The bulk modulus and elastic constant C11 of crystals that contain germanium

For 13 crystals that contain germanium I calculated the bulk modulus and elastic constant C11 with LDA, running the calculations in VASP 6.6.1. The results are in the table that follows.

```
crystal	bulk modulus (GPa)	C11 (GPa)
Si3Ge (R-3m)	90	179.5
ZnGeN2 (R3m)	177	311.7
SiGe (wurtzite)	85	174.1
SrGeS3 (cubic perovskite)	73	140.9
Si2Ge3Sn (I-4m2)	73	144.2
Ge3As4 (P-43m)	58	90.7
Mg2Ge (antifluorite)	56	118.5
SiGe (P3m1)	85	168.2
MoSiGe (I4mm)	205	376.3
RuGe (P2_13)	206	278.2
ZnNi2Ge (Heusler)	194	212.5
MnCo2Ge (Heusler)	246	330.7
LaGe3 (Cu3Au type)	83	132.7
```

On the whole, the elastic constant C11 is higher where the bulk modulus is higher, though not in every case. The tendency does not hold for LaGe3 and Si2Ge3Sn. The bulk modulus of LaGe3 is 83 GPa and that of Si2Ge3Sn is 73 GPa, but the elastic constant C11 of LaGe3, 132.7 GPa, is lower than the 144.2 GPa of Si2Ge3Sn. Of all the crystals here, MoSiGe has the highest elastic constant C11 (376.3 GPa), while Ge3As4 has the lowest (90.7 GPa).